Calculated density of states near the Fermi level and surface energy for films with (100) faces that contain silicon

The table below lists density of states near the Fermi level and surface energy for 11 films with (100) faces that contain silicon. All values were calculated with PBEsol in Quantum ESPRESSO.

```
crystal,crystal structure,film,DOS within 0.2 eV of the Fermi level (states/eV per atom),surface energy (J/m²)
Si3GeC2(100),I-4m2,8.2 Å,0.185,1.34
TiSi2(100),Cmcm,5.3 Å,0.822,2.32
ZrHfSiGe(100),Pmn2_1,5.7 Å,0.404,1.87
TaWSi4(100),Cmmm,9.1 Å,0.521,2.48
V3Co2RuSi3(100),Imm2,3.9 Å,1.126,2.11
TiNbSi4(100),Pmma,5.4 Å,0.434,1.81
CoNi2Si6(100),I4/mmm,3.8 Å,0.398,1.67
Si5Ge3C2(100),I-4m2,7.2 Å,0.198,1.10
CoNiSi4(100),Pmmn,3.8 Å,0.437,1.74
HfCo2Si2(100),I4/mmm,3.7 Å,0.836,2.63
Ni2SiGe(100),P2_1,13.8 Å,0.405,0.76
```

The trend is positive. Crystals whose surface energy is higher usually show a higher density of states near the Fermi level. The trend fails for Si3GeC2(100) and Ni2SiGe(100). Of the two, Si3GeC2(100) has the higher surface energy, at 1.34 J/m² against 0.76 J/m². Yet its density of states near the Fermi level of 0.185 states/eV per atom is lower than the 0.405 states/eV per atom of Ni2SiGe(100). V3Co2RuSi3(100) has the highest density of states near the Fermi level in the table, at 1.126 states/eV per atom. Si3GeC2(100) has the lowest, at 0.185 states/eV per atom.